### Table of volume per atom, Fermi velocity and density of states near the Fermi level: crystals with the zinc-blende structure

For 10 crystals with the zinc-blende structure, the table shows volume per atom, Fermi velocity and density of states near the Fermi level. These are results of PBEsol calculations run in VASP. The mean atomic mass comes from the formula, not from the calculations.

```
crystal	volume per atom (Å³)	mean atomic mass (u)	mean Fermi velocity (×10⁵ m/s)	DOS within 0.2 eV of the Fermi level (states/eV per atom)
PdSi	19.50	67.3	9.917	0.4
NiSi	16.44	43.4	8.577	0.5
IrSi	18.65	110.2	8.373	0.4
AsTe	34.73	101.3	7.047	0.7
AuS	21.53	114.5	5.616	0.8
RuN	11.39	57.5	4.512	0.6
YO	17.79	52.5	3.948	0.8
LiC	12.79	9.5	3.579	1.1
FeGe	18.72	64.2	1.920	1.9
LiO	10.48	11.5	1.670	1.9
```

The mean atomic mass and the volume per atom broadly rise together in this table. One exception: IrSi has a higher mean atomic mass than PdSi, 110.2 u against 67.3 u, but a smaller volume per atom, 18.65 Å³ against 19.50 Å³.

RuN and NiSi give one more counter-example. With the higher mean atomic mass of the two, 57.5 u against 43.4 u, RuN still has the smaller volume per atom: 11.39 Å³ against 16.44 Å³. The volume per atom ranges from 10.48 Å³ for LiO to 34.73 Å³ for AsTe.